Calculated Fermi velocities are given for 11 crystals that contain cadmium. The calculations used r2SCAN and were run in VASP. All calculations used geometries relaxed beforehand with PBE. The mean atomic mass is not a calculated quantity. It follows directly from the chemical formula.

```
crystal    structure  mean Fermi velocity (×10⁵ m/s)  mean atomic mass (u)
Hf2Cd         I4/mmm                            3.42                   156
CdSb            Pmmm                           12.09                   117
InCd3           R-3m                           10.47                   113
Cd3Pd     Cu3Au type                           12.02                   111
CdSnTeSe      P4/mmm                            7.12                   109
Cd2TeSe         R-3m                            4.20                   108
CdFeCo2      Heusler                            3.12                    72
AlCdNiCu       F-43m                            8.69                    65
CdCuS2         P-4m2                            2.92                    60
LiCd         WC type                           10.11                    60
LiCd           Fd-3m                           10.72                    60
```

In this table the Fermi velocity is highest for CdSb and lowest for CdCuS2, with values of 12.09 ×10⁵ m/s and 2.92 ×10⁵ m/s. No clear dependence of the Fermi velocity on the mean atomic mass can be read from the table. A similar mean atomic mass does not imply a similar Fermi velocity: Cd3Pd and CdSnTeSe have mean atomic masses of 111 u and 109 u, but Fermi velocities of 12.02 ×10⁵ m/s and 7.12 ×10⁵ m/s.